Collected here are the mean nearest-neighbour distance, maximum zone-centre phonon frequency without LO shift, density of states near the Fermi level and formation energy of 19 crystals that contain iridium. None of the values is taken from experiment, since each was obtained in a PBEsol calculation with the unnamed plane-wave code.

```json
[
  {"crystal": "TaIrO4", "structure": "Cmmm", "mean nearest-neighbour distance (Å)": 2.00, "max. phonon at Γ, no LO shift (cm⁻¹)": 738, "DOS within 0.2 eV of the Fermi level (states/eV per atom)": 0.252, "formation energy (eV/atom)": -1.85},
  {"crystal": "AlIrBi2O6", "structure": "P4/mmm", "mean nearest-neighbour distance (Å)": 2.07, "max. phonon at Γ, no LO shift (cm⁻¹)": 753, "DOS within 0.2 eV of the Fermi level (states/eV per atom)": 0.269, "formation energy (eV/atom)": -1.31},
  {"crystal": "Ba3IrO6", "structure": "C2/m", "mean nearest-neighbour distance (Å)": 2.14, "max. phonon at Γ, no LO shift (cm⁻¹)": 709, "DOS within 0.2 eV of the Fermi level (states/eV per atom)": 0.330, "formation energy (eV/atom)": -2.08},
  {"crystal": "IrS2", "structure": "rutile", "mean nearest-neighbour distance (Å)": 2.31, "max. phonon at Γ, no LO shift (cm⁻¹)": 487, "DOS within 0.2 eV of the Fermi level (states/eV per atom)": 0.913, "formation energy (eV/atom)": -0.27},
  {"crystal": "ScIrSi3", "structure": "I4mm", "mean nearest-neighbour distance (Å)": 2.43, "max. phonon at Γ, no LO shift (cm⁻¹)": 460, "DOS within 0.2 eV of the Fermi level (states/eV per atom)": 0.312, "formation energy (eV/atom)": -0.68},
  {"crystal": "Al3Ir2", "structure": "P-3m1", "mean nearest-neighbour distance (Å)": 2.50, "max. phonon at Γ, no LO shift (cm⁻¹)": 371, "DOS within 0.2 eV of the Fermi level (states/eV per atom)": 0.526, "formation energy (eV/atom)": -0.74},
  {"crystal": "CdIrSi3", "structure": "I4mm", "mean nearest-neighbour distance (Å)": 2.51, "max. phonon at Γ, no LO shift (cm⁻¹)": 419, "DOS within 0.2 eV of the Fermi level (states/eV per atom)": 0.381, "formation energy (eV/atom)": -0.17},
  {"crystal": "IrMo3", "structure": "Pm-3n", "mean nearest-neighbour distance (Å)": 2.54, "max. phonon at Γ, no LO shift (cm⁻¹)": 286, "DOS within 0.2 eV of the Fermi level (states/eV per atom)": 1.168, "formation energy (eV/atom)": -0.10},
  {"crystal": "CuPt4Ir", "structure": "I422", "mean nearest-neighbour distance (Å)": 2.55, "max. phonon at Γ, no LO shift (cm⁻¹)": 321, "DOS within 0.2 eV of the Fermi level (states/eV per atom)": 1.172, "formation energy (eV/atom)": 0.29},
  {"crystal": "HfIrSi", "structure": "P-62m", "mean nearest-neighbour distance (Å)": 2.55, "max. phonon at Γ, no LO shift (cm⁻¹)": 403, "DOS within 0.2 eV of the Fermi level (states/eV per atom)": 0.465, "formation energy (eV/atom)": -1.10},
  {"crystal": "Ga4CuIr", "structure": "I422", "mean nearest-neighbour distance (Å)": 2.57, "max. phonon at Γ, no LO shift (cm⁻¹)": 286, "DOS within 0.2 eV of the Fermi level (states/eV per atom)": 0.430, "formation energy (eV/atom)": -0.25},
  {"crystal": "Cu2AgIr", "structure": "P4/mmm", "mean nearest-neighbour distance (Å)": 2.59, "max. phonon at Γ, no LO shift (cm⁻¹)": 247, "DOS within 0.2 eV of the Fermi level (states/eV per atom)": 0.589, "formation energy (eV/atom)": 0.18},
  {"crystal": "Al2PtIr", "structure": "P4/mmm", "mean nearest-neighbour distance (Å)": 2.62, "max. phonon at Γ, no LO shift (cm⁻¹)": 397, "DOS within 0.2 eV of the Fermi level (states/eV per atom)": 0.231, "formation energy (eV/atom)": -0.94},
  {"crystal": "NiAgIr2", "structure": "P4/mmm", "mean nearest-neighbour distance (Å)": 2.65, "max. phonon at Γ, no LO shift (cm⁻¹)": 239, "DOS within 0.2 eV of the Fermi level (states/eV per atom)": 1.403, "formation energy (eV/atom)": 0.42},
  {"crystal": "CeIr5", "structure": "P6/mmm", "mean nearest-neighbour distance (Å)": 2.69, "max. phonon at Γ, no LO shift (cm⁻¹)": 226, "DOS within 0.2 eV of the Fermi level (states/eV per atom)": 1.227, "formation energy (eV/atom)": -0.28},
  {"crystal": "ThIr5", "structure": "P6/mmm", "mean nearest-neighbour distance (Å)": 2.71, "max. phonon at Γ, no LO shift (cm⁻¹)": 218, "DOS within 0.2 eV of the Fermi level (states/eV per atom)": 1.099, "formation energy (eV/atom)": -0.37},
  {"crystal": "PdIr3", "structure": "Cu3Au type", "mean nearest-neighbour distance (Å)": 2.72, "max. phonon at Γ, no LO shift (cm⁻¹)": 217, "DOS within 0.2 eV of the Fermi level (states/eV per atom)": 1.577, "formation energy (eV/atom)": 0.18},
  {"crystal": "Al7Ir", "structure": "Cmmm", "mean nearest-neighbour distance (Å)": 2.73, "max. phonon at Γ, no LO shift (cm⁻¹)": 381, "DOS within 0.2 eV of the Fermi level (states/eV per atom)": 0.326, "formation energy (eV/atom)": -0.23},
  {"crystal": "Ti3In3Ir2", "structure": "P-62m", "mean nearest-neighbour distance (Å)": 2.73, "max. phonon at Γ, no LO shift (cm⁻¹)": 271, "DOS within 0.2 eV of the Fermi level (states/eV per atom)": 0.454, "formation energy (eV/atom)": -0.54}
]
```

On the whole, the density of states near the Fermi level is lower where the maximum zone-centre phonon frequency without LO shift is higher, even if not every pair of crystals follows this pattern. One pair that departs from this trend is Ba3IrO6 and Al2PtIr. Although the maximum zone-centre phonon frequency without LO shift of Ba3IrO6 is higher (709 cm⁻¹ compared with 397 cm⁻¹), its density of states near the Fermi level of 0.330 states/eV per atom is higher than the 0.231 states/eV per atom found for Al2PtIr.

The density of states near the Fermi level of PdIr3, 1.577 states/eV per atom, is the highest in the set, whereas that of Al2PtIr, 0.231 states/eV per atom, is the lowest. For the 3 crystals that contain oxygen, the mean density of states near the Fermi level is 0.284 states/eV per atom, and for all other crystals in the table it is 0.767 states/eV per atom.